### Crystals of three elements: minimum optical phonon frequency and density

The table below covers 9 crystals of three elements. For each one it gives the minimum optical phonon frequency and density as I computed them with PBE in CP2K 2026.2.

| crystal | structure | min. optical phonon at Γ (cm⁻¹) | density (g/cm³) |
|---|---|---|---|
| Zr2Pb3Se7 | I4/mmm | -82 | 6.4 |
| AlW2N | P6_3/mmc | 16 | 13.2 |
| ZrPdSi2 | P4/mmm | 38 | 6.6 |
| Si6GeSn | P-42m | 82 | 3.3 |
| Al3RhN | Pm-3m | 84 | 5.3 |
| GaInN2 | P3m1 | 108 | 6.3 |
| LaScO3 | P3m1 | 123 | 5.4 |
| BaTaO3 | cubic perovskite | 128 | 8.7 |
| TiRe2Mo | Heusler | 174 | 14.0 |

The density ranges from 3.3 g/cm³ for Si6GeSn up to 14.0 g/cm³ for TiRe2Mo. I can't see any clear relation between the density and the minimum optical phonon frequency in this table. In the table I list imaginary frequencies as negative numbers, so any negative entry means the structure is not stable in this form.